# Selected crystals of space group Cm and their calculated mean nearest-neighbour distance, formation energy and band gap

The table below lists the mean nearest-neighbour distance, formation energy and band gap of 15 crystals of space group Cm. All values were calculated with r2SCAN+D3(BJ) in the unnamed plane-wave code.

```
crystal        mean nearest-neighbour distance (Å)  formation energy (eV/atom)  band gap (eV)
NaTi2HO5                                      1.70                       -2.64           0.54
NaHf2HO5                                      1.80                       -2.89           3.49
NaZr2HO5                                      1.81                       -2.87           3.27
NbW2S6                                        2.41                       -1.09           0.00
TaMoS4                                        2.42                       -1.17           0.00
V2W2Te3S5                                     2.44                       -0.70           0.00
Mo3TeSeS4                                     2.44                       -0.88           0.93
NbWSe2S2                                      2.46                       -0.96           0.00
Ga3Tl3TeSe5                                   2.51                       -0.43           0.52
WMo2Te3Se3                                    2.59                       -0.44           0.89
ZrHf3TeSe3S4                                  2.60                       -1.65           0.00
ZrHf3Te3Se3S2                                 2.66                       -1.42           0.00
Sn4Se7S                                       2.67                       -0.46           1.00
As3PTe6                                       2.71                        0.06           0.23
HgCdTe2                                       2.82                       -0.35           0.30
```

The values given here reveal no systematic dependence of the band gap on the mean nearest-neighbour distance. For the crystals NaTi2HO5 0.54 eV, NaZr2HO5 3.27 eV, NaHf2HO5 3.49 eV, related by substitution of one element down a group of the periodic table, each step brings an increase in the band gap. On average, the band gap is 2.43 eV for the 3 crystals that contain sodium and 0.32 eV for the others.